**Crystals that contain tin: density and volume per atom**

Calculations with PBE in VASP 6.6.1 were carried out for 11 crystals that contain tin. The table lists the resulting density and volume per atom. Unlike the other columns, the mean atomic mass came directly from the composition.

| crystal | density (g/cm³) | mean atomic mass (u) | volume per atom (Å³) |
|---|---|---|---|
| Sn4Te (Pm-3m) | 4.97 | 120.49 | 40.3 |
| GeSnTe3 (R-3m) | 5.70 | 114.83 | 33.5 |
| Ag2Sn (antifluorite) | 7.90 | 111.48 | 23.4 |
| CuSn2 (P-6m2) | 7.39 | 100.32 | 22.5 |
| Sn3O (P6_322) | 6.75 | 93.03 | 22.9 |
| SnSe2 (rutile) | 5.29 | 92.22 | 29.0 |
| Ge3Sn2 (P4/mmm) | 6.04 | 91.06 | 25.0 |
| Ga2SnSe3 (P-6m2) | 4.17 | 82.51 | 32.9 |
| Ge3SnSe4 (Pmmm) | 5.67 | 81.56 | 23.9 |
| Al4Sn3 (Pm-3m) | 4.09 | 66.29 | 26.9 |
| Zn2SnN2 (P-4m2) | 5.90 | 55.50 | 15.6 |

Crystals with a higher density generally had a smaller volume per atom. Against the tendency, GeSnTe3 shows a higher density than Al4Sn3 (5.70 g/cm³ vs. 4.09 g/cm³), while its volume per atom is larger (33.5 Å³ vs. 26.9 Å³). The higher density of GeSnTe3 compared with Al4Sn3 came from its mean atomic mass of 114.83 u, against 66.29 u. Density equals mean atomic mass divided by volume per atom, so the heavier atoms outweighed the larger volume per atom of GeSnTe3. The tendency likewise did not hold for Ag2Sn and Zn2SnN2. The density of Ag2Sn was higher at 7.90 g/cm³, compared with 5.90 g/cm³ for Zn2SnN2, while its volume per atom was larger, at 23.4 Å³ compared with 15.6 Å³. Ag2Sn came out denser than Zn2SnN2 despite a larger volume per atom. With density defined as mean atomic mass over volume per atom, this followed from its heavier atoms, 111.48 u on average compared with 55.50 u. The volume per atom ranged from 15.6 Å³ for Zn2SnN2 to 40.3 Å³ for Sn4Te.